## Table of density of states near the Fermi level, defect formation energy and maximum shift of a host atom for point defects in crystals that contain iridium

The table below lists the density of states near the Fermi level, defect formation energy and maximum shift of a host atom of 15 point defects in crystals that contain iridium, as calculated with PBEsol in the unnamed plane-wave code.

```
crystal     crystal structure                                                                    defect  DOS within 0.4 eV of the Fermi level (states/eV per atom)  defect formation energy (eV)  max. shift of a host atom (Å)
La8Pt5Ir                  I-4                               La vacancy (next to 3 Pt), cell of 27 atoms                                                       0.75                           2.1                           0.63
CoNiIrSi6                Imm2                                       Co-on-Ir antisite, cell of 36 atoms                                                       0.26                           0.0                           0.13
LaIr3                    R-3m                        Ir-on-La antisite (16-fold site), cell of 36 atoms                                                       0.96                           2.2                           0.21
Al4CoIr2                 R-3m                               Al vacancy (11-fold site), cell of 27 atoms                                                       0.59                           3.7                           0.09
Ga3In5Ir4               P-43m                         Ga-on-In antisite (site 3 of 3), cell of 48 atoms                                                       0.47                          −0.7                           0.14
Ni2PtIrSi4                 Pm                                Ni vacancy (site 1 of 2), cell of 31 atoms                                                       0.28                           2.1                           0.08
ThIrSi3                  I4mm  Ar interstitial, −2% biaxial strain in the (001) plane, cell of 26 atoms                                                       0.41                           9.5                           0.39
TaAl4Ir5               P4/mmm                         Al-on-Ir antisite (8-fold site), cell of 40 atoms                                                       0.25                           2.4                           0.05
ThIr2Si2               P4/nmm                                          B interstitial, cell of 31 atoms                                                       0.40                           1.5                           0.32
IrMo                     R-3m                                              Ir vacancy, cell of 31 atoms                                                       0.86                           3.5                           0.03
BaIr2O6                 P-31m                                          O interstitial, cell of 28 atoms                                                       0.63                           0.7                           0.87
LaIr3B2                P6/mmm                                              La vacancy, cell of 35 atoms                                                       0.37                           3.4                           0.37
Sc4Ir7Si6               Im-3m                                              Sc vacancy, cell of 33 atoms                                                       0.49                           4.6                           0.10
Ir3Te4Se4                 P-1                                         Se interstitial, cell of 34 atoms                                                       0.45                           2.6                           0.31
ScIrAs                  P-62m                                         Ir interstitial, cell of 28 atoms                                                       0.44                           3.4                           0.79
```

No crystal in the table exceeded the O interstitial in BaIr2O6 in maximum shift of a host atom (0.87 Å), and none fell below the Ir vacancy in IrMo (0.03 Å). The density of states near the Fermi level and the maximum shift of a host atom did not appear to be related in any clear way for these crystals.

Defect energies were computed for neutral defects, with atoms exchanged against the pure elements.